Distance to the site's neighbours and change in volume per atom of point defects in crystals that contain zirconium: calculated values

The table lists the distance to the site's neighbours and change in volume per atom of 9 point defects in crystals that contain zirconium, calculated with PET-OMat-S in UPET.

| crystal | crystal structure | defect | mean distance to neighbours (Å) | change in volume (%) |
|---|---|---|---|---|
| Zr2Ge2PCl | P4mm | N-doped, cell of 24 atoms | 2.61 | -2.335 |
| ZrTi5 | P-6m2 | V-doped, cell of 24 atoms | 2.97 | -2.183 |
| LiZrAlPd | F-43m | Ta-doped, cell of 32 atoms | 2.70 | -0.945 |
| ZrHf7C8 | C2/m | 12.5% N | 2.33 | -0.822 |
| ZrTaC2 | P-3m1 | Hf-doped, cell of 36 atoms | 2.31 | -0.226 |
| ZrHf2Ti2N5 | I4/mmm | 10% O | 2.27 | -0.066 |
| Zr2InC | P6_3/mmc | 12.5% Mg, −3% biaxial strain in the (0001) plane | 3.22 | 0.548 |
| Zr4CN3 | Pmmm | B-doped, cell of 32 atoms | 2.33 | 0.709 |
| Zr2Fe | I4/mcm | Al-doped, cell of 24 atoms | 2.84 | 1.738 |

Within this set of crystals, the change in volume per atom showed no clear dependence on the distance to the site's neighbours. Among these crystals, the distance to the site's neighbours was largest for Zr2InC with 12.5% Mg, with 3.22 Å, and smallest for ZrHf2Ti2N5 with 10% O, with 2.27 Å.